# Calculated minimum direct gaps for crystals that contain gallium

The table lists minimum direct gaps for 13 crystals that contain gallium, calculated with PBE+rVV10L in VASP 6.6.1. Prior to these calculations, all structures were relaxed with PBE. Unlike the other quantities, the mean atomic mass requires no calculation of the crystal. It is fixed by the formula.

| crystal | structure | mean atomic mass (u) | minimum direct gap (eV) |
|---|---|---|---|
| AlGaCu2Te4 | I-4 | 91.8 | 0.52 |
| AlGaInAs3 | Imm2 | 72.7 | 0.25 |
| SrGaGeH | P3m1 | 57.7 | 0.34 |
| Ga5InP6 | Cm | 54.1 | 1.08 |
| GaInN2 | Pna2_1 | 53.1 | 0.47 |
| ScGaIn2N4 | Cmmm | 50.0 | 0.50 |
| GaInO3 | Cm | 46.5 | 1.10 |
| ScGa2InN4 | R3m | 44.4 | 1.54 |
| Sr2NbGaO6 | Fm-3m | 43.4 | 3.27 |
| YScGa2N4 | R3m | 41.2 | 1.14 |
| ScGaO3 | Cm | 32.5 | 2.80 |
| AlGaO3 | R32 | 28.9 | 3.83 |
| AlGaO3 | Cm | 28.9 | 3.07 |

- In general, where the mean atomic mass is higher, the minimum direct gap is smaller.
- Compare AlGaCu2Te4 (mean atomic mass 91.8 u, minimum direct gap 0.52 eV) with SrGaGeH (mean atomic mass 57.7 u, minimum direct gap 0.34 eV). Here the crystal with the higher mean atomic mass has the larger minimum direct gap.
- Ga5InP6 and ScGaIn2N4 also run counter to the tendency. Of the two, Ga5InP6 has the higher mean atomic mass (54.1 u versus 50.0 u), while its minimum direct gap is larger (1.08 eV versus 0.50 eV).
- The largest minimum direct gap in the table belongs to AlGaO3 (R32) (3.83 eV), the smallest to AlGaInAs3 (0.25 eV).
- Of the crystals in the table, 5 contain oxygen. Their mean minimum direct gap is 2.81 eV, compared with 0.73 eV for the others.